Calculated values, WC in SIESTA: mean nearest-neighbour distance, formation energy and density for 9 crystals that contain germanium, one row per crystal. The mean atomic mass is fixed by the formula, so it is not part of the calculated results.

| crystal | structure | mean nearest-neighbour distance (Å) | formation energy (eV/atom) | density (g/cm³) | mean atomic mass (u) |
|---|---|---|---|---|---|
| ZrHfCo4Ge4 | Cmmm | 2.420 | −0.45 | 9.222 | 79.6 |
| LiAlGe | P4/nmm | 2.631 | −0.26 | 3.236 | 35.5 |
| Zr2GeSnO8 | Cmm2 | 1.999 | −2.59 | 5.802 | 41.8 |
| Ge2Pb5C3 | P3m1 | 2.486 | 1.12 | 8.667 | 121.7 |
| Ca2LaGeP | P4mm | 2.793 | −0.48 | 3.393 | 64.5 |
| NiPtSiGe | Pm | 2.371 | −0.51 | 10.319 | 88.6 |
| KAlGe | P4/nmm | 2.864 | −0.27 | 3.051 | 46.2 |
| Si2Ge3Sn | I-4m2 | 2.467 | 0.06 | 4.545 | 65.5 |
| GeSb2S4 | I-4m2 | 2.699 | −0.30 | 4.592 | 63.5 |

I get the smallest mean nearest-neighbour distance for Zr2GeSnO8 (1.999 Å) and the largest mean nearest-neighbour distance for KAlGe (2.864 Å). The density and the mean nearest-neighbour distance tend to move in opposite directions in this table, although a few rows break the pattern. Compare ZrHfCo4Ge4 and Zr2GeSnO8. The density of ZrHfCo4Ge4 is higher (9.222 g/cm³ against 5.802 g/cm³), and still its mean nearest-neighbour distance is larger (2.420 Å against 1.999 Å).